Here we look at 12 point defects in crystals that contain cobalt. For each one, the table gives the maximum atomic spin moment and density of states near the Fermi level as calculated with PBE using CP2K. As a preparation step, all crystal structures were relaxed with PBEsol.

| crystal | crystal structure | defect | max. spin moment of an atom (μB) | DOS within 0.4 eV of the Fermi level (states/eV per atom) |
|---|---|---|---|---|
| Fe8Co3Ni | Pm-3m | As-doped, cell of 24 atoms | 2.824 | 0.80 |
| CoB | Pnma | 25% Fe | 1.103 | 0.52 |
| Al2CoNi | P4/mmm | 25% Pt | 0.782 | 0.44 |
| ZrTiCoSi2 | I-4m2 | Hf-doped, cell of 25 atoms | 0.772 | 0.77 |
| Al3CoNiIr | P4mm | 8.33% Ge | 0.641 | 0.36 |
| Al4CoCu2Ir | P4mm | 12.5% Ge | 0.620 | 0.33 |
| Co3RuSi4 | R3 | 12.5% Al | 0.472 | 0.51 |
| SrCo2As2 | I4/mmm | As vacancy, cell of 24 atoms | 0.380 | 0.78 |
| AlCo | CsCl type | 25% Ni | 0.335 | 0.50 |
| Co3PtSi4 | R3 | 12.5% Ni | 0.335 | 0.54 |
| LiCoAs | P4/nmm | C interstitial, cell of 25 atoms | 0.233 | 0.57 |
| La2MnCoSi2 | P-4m2 | Ca-doped, cell of 24 atoms | 0.000 | 0.86 |

A quick scan shows that the density of states near the Fermi level ranges from 0.33 states/eV per atom for Al4CoCu2Ir with 12.5% Ge up to 0.86 states/eV per atom for Ca-doped La2MnCoSi2. It is worth checking whether maximum atomic spin moment and density of states near the Fermi level are related. For these crystals, no clear link can be seen. Look at Al2CoNi with 25% Pt next to Hf-doped ZrTiCoSi2. Both have about the same maximum atomic spin moment (0.782 μB against 0.772 μB), but the density of states near the Fermi level is 0.44 states/eV per atom for Al2CoNi with 25% Pt and 0.77 states/eV per atom for Hf-doped ZrTiCoSi2.